We calculate the elastic constant C33, longitudinal speed of sound and elastic constant C13 of 6 crystals that contain arsenic with r2SCAN+D3(BJ), using GPAW, and collect the results in the table below.

| crystal | C33 (GPa) | longitudinal speed of sound (km/s) | C13 (GPa) |
|---|---|---|---|
| AlGa2As3 (I-4m2) | 119.3 | 5.409 | 56.2 |
| AlGaInAs3 (P3m1) | 153.0 | 4.947 | 34.1 |
| AlAs (wurtzite) | 164.8 | 6.051 | 37.2 |
| GaAs (wurtzite) | 170.6 | 5.123 | 32.4 |
| Al3BAs2P2 (P3m1) | 225.1 | 7.095 | 44.8 |
| AlBAs2 (R3m) | 244.7 | 6.492 | 43.8 |

The longitudinal speed of sound mostly increases along with the elastic constant C33: a higher elastic constant C33 usually comes with a higher longitudinal speed of sound. The tendency does not hold for AlGaInAs3 and AlGa2As3. With an elastic constant C33 of 153.0 GPa, AlGaInAs3 exceeds AlGa2As3 (119.3 GPa) in this respect, but its longitudinal speed of sound of 4.947 km/s is lower than that of AlGa2As3, which is 5.409 km/s. Separating the 3 crystals that contain gallium from the rest gives mean values of longitudinal speed of sound of 5.160 km/s and 6.546 km/s, respectively. Al3BAs2P2 has the highest longitudinal speed of sound in the table (7.095 km/s), and AlGaInAs3 has the lowest longitudinal speed of sound (4.947 km/s).